Overview of the elastic constant C11, elastic constant C12, shear modulus and elastic constant C13 of crystals of space group R-3m

For 11 crystals of space group R-3m, I calculated the elastic constant C11, elastic constant C12, shear modulus and elastic constant C13 with LDA as implemented in the unnamed plane-wave code. The results are collected in the following table.

| crystal | C11 (GPa) | C12 (GPa) | shear modulus (GPa) | C13 (GPa) |
|---|---|---|---|---|
| Sn2SeS3 | 79.34 | 24 | 26.99 | 22 |
| Tl4C3 | 157.02 | 85 | 33.82 | 46 |
| Y2ScAlN4 | 365.17 | 136 | 121.96 | 106 |
| LiCoO2 | 395.08 | 126 | 97.52 | 84 |
| Na2BrCl | 48.94 | 17 | 15.86 | 21 |
| AuPt | 363.01 | 201 | 54.91 | 196 |
| Zr5Si2C3 | 323.35 | 93 | 120.49 | 115 |
| Sc3In2N5 | 420.47 | 123 | 125.74 | 113 |
| MgSc4Al2Cd | 166.31 | 46 | 46.02 | 25 |
| Cu2BrCl | 104.36 | 72 | 15.33 | 72 |
| YTaC2 | 451.56 | 111 | 167.63 | 138 |

Looking at the elastic constants C12 and elastic constants C13 together, a higher elastic constant C12 is mostly accompanied by a higher elastic constant C13. This does not hold for Y2ScAlN4 and YTaC2. Although the elastic constant C12 of Y2ScAlN4 is higher (136 GPa compared with 111 GPa), its elastic constant C13 of 106 GPa is lower than the 138 GPa of YTaC2.